# Calculated mean nearest-neighbour distance and surface energy for films with (110) faces

Here are 15 films with (110) faces with their mean nearest-neighbour distance and surface energy, calculated with PBE using GPAW 26.7.0.

```
crystal       crystal structure    film  mean nearest-neighbour distance (Å)  surface energy (J/m²)
PbS(110)              rock salt   8.5 Å                                2.750                  0.231
CaGa2C2(110)               P2/m   5.1 Å                                2.091                  0.294
Ga2BiSb(110)              I-42d   4.5 Å                                2.680                  0.308
ZnSe(110)           zinc blende   8.0 Å                                2.427                  0.312
GaSb(110)           zinc blende   4.4 Å                                2.642                  0.365
Pd2SiGe(110)             P4/mmm   8.6 Å                                2.550                  0.576
MgSe(110)             rock salt  11.7 Å                                2.628                  0.678
Li3As(110)                Fm-3m   6.5 Å                                2.541                  0.698
SiO2(110)                rutile   6.0 Å                                1.717                  0.768
LaBi(110)             rock salt   7.1 Å                                3.280                  0.890
LiGa2Ru(110)            Heusler   8.6 Å                                2.576                  0.942
Pd(110)                     fcc   4.2 Å                                2.681                  1.615
CoMoSi(110)        half-Heusler   7.8 Å                                2.326                  1.851
Fe2NiCu(110)             P4/mmm   5.4 Å                                2.471                  2.052
MnFe2Co(110)               P4mm   4.0 Å                                2.400                  2.458
```

The surface energy and the mean nearest-neighbour distance don't seem to be related in any clear way here. In terms of mean nearest-neighbour distance, the range runs from 1.717 Å for SiO2(110) up to 3.280 Å for LaBi(110).